Calculated volume per atom and formation energy for crystals of space group Pmn2_1 that contain selenium

For 7 crystals of space group Pmn2_1 that contain selenium, the table gives volume per atom and formation energy. Everything in it was computed with r2SCAN+rVV10 in VASP.

```
crystal  volume per atom (Å³)  formation energy (eV/atom)
Pb2TeSe                  32.0                       -0.56
Sn2TeSe                  29.9                       -0.36
GePbSe2                  26.4                       -0.40
Ge2TeSe                  26.2                       -0.10
Sn2SeS                   26.0                       -0.51
Ge2SeS                   22.4                       -0.26
W2Se3S                   20.1                       -0.69
```

I don't see any clear relation between the volume per atom and the formation energy in this table. Of all the crystals listed, Pb2TeSe has the largest volume per atom and W2Se3S the smallest volume per atom: 32.0 Å³ and 20.1 Å³, respectively. The mean volume per atom is 22.8 Å³ among the 3 crystals that contain sulfur and 28.6 Å³ among the remaining ones. Ge2TeSe and Sn2SeS are practically tied on volume per atom (26.2 Å³ vs. 26.0 Å³), while the formation energy differs clearly (-0.10 eV/atom vs. -0.51 eV/atom).